Calculated data: band gap, electron affinity and ionisation energy of 7 films that contain oxygen. Method: PBE+D3(BJ). Program: CP2K 2026.2. Structures were relaxed with LDA before these calculations.

| crystal | crystal structure | film | band gap (eV) | electron affinity (eV) | ionisation energy (eV) |
|---|---|---|---|---|---|
| La2AlGaO6(11-20) | R-3 | 8.1 Å | 3.343 | 2.86 | 6.200 |
| SiGeN2O(010) | Cc | 11.2 Å | 2.482 | 4.18 | 6.659 |
| MgZn2O3(100) | C2/m | 8.9 Å | 0.505 | 4.12 | 4.622 |
| Al3GaO6(0001) | – | 9 Å, Ga at the surface | 4.028 | 2.20 | 6.225 |
| Al2O3(0001) | – | 9 Å, Al at the surface | 4.952 | 1.40 | 6.354 |
| LuAl3O6(0001) | – | 9 Å, Lu at the surface | 1.206 | 0.59 | 1.795 |
| Al3InO6(0001) | – | 9 Å, In at the surface | 1.994 | 2.33 | 4.322 |

There is a tendency here. Crystals with a larger band gap usually have a higher ionisation energy. An example that breaks the trend is Al3GaO6(0001), whose band gap of 4.028 eV is larger than the 2.482 eV of SiGeN2O(010), but whose ionisation energy of 6.225 eV is lower than the 6.659 eV of SiGeN2O(010). The band gap of Al2O3(0001) is 4.952 eV, the largest here. The band gap of MgZn2O3(100) is 0.505 eV, the smallest here.